Maximum shift of a host atom and outward shift of the neighbours of point defects in crystals that contain magnesium

Calculated values of maximum shift of a host atom and outward shift of the neighbours are given for 11 point defects in crystals that contain magnesium. All calculations were carried out in VASP at the r2SCAN level.

| crystal | crystal structure | defect | max. shift of a host atom (Å) | mean outward shift of neighbours (Å) |
|---|---|---|---|---|
| MgPb3Se4 | R-3m | Pb vacancy (site 2 of 2), cell of 31 atoms | 0.112 | 0.04 |
| BaMg2 | P6_3/mmc | Mg vacancy (6-fold site), cell of 35 atoms | 0.063 | 0.05 |
| Mg2Zn3O5 | Cm | Zn-on-Mg antisite (site 1 of 2), cell of 30 atoms | 0.023 | 0.02 |
| MgZn7O8 | Cm | Zn vacancy (site 1 of 5), cell of 31 atoms | 0.213 | 0.20 |
| Mg3Zn5S8 | Pm | Mg vacancy (site 3 of 3), cell of 31 atoms | 0.191 | 0.06 |
| Mg4ZnHgSe2S4 | Cm | Mg vacancy (site 3 of 4), cell of 23 atoms | 0.843 | 0.26 |
| MgZn4O5 | R-3m | O vacancy (site 1 of 3), cell of 39 atoms | 0.131 | -0.03 |
| Mg4SiSnO8 | F-43m | Sn-on-Mg antisite, cell of 28 atoms | 0.469 | 0.16 |
| Sr4MgZnN4 | Cmmm | Sr vacancy (site 2 of 2), cell of 29 atoms | 0.242 | 0.21 |
| MgZn3O4 | P3m1 | Zn vacancy (site 1 of 3), cell of 31 atoms | 0.257 | 0.18 |
| MgGa3 | P6_3/mmc | Mg-on-Ga antisite, cell of 24 atoms | 0.136 | 0.03 |

At the upper end of the range of maximum shift of a host atom lies the Mg vacancy in Mg4ZnHgSe2S4 with 0.843 Å. At the lower end lies the Zn-on-Mg antisite in Mg2Zn3O5 with 0.023 Å. Crystals with a larger outward shift of the neighbours tend to have a larger maximum shift of a host atom as well. Against this tendency, the maximum shift of a host atom of the Mg vacancy in BaMg2 (0.063 Å) is smaller than that of the O vacancy in MgZn4O5 (0.131 Å), even though the outward shift of the neighbours of the Mg vacancy in BaMg2 (0.05 Å) is larger than that of the O vacancy in MgZn4O5 (-0.03 Å).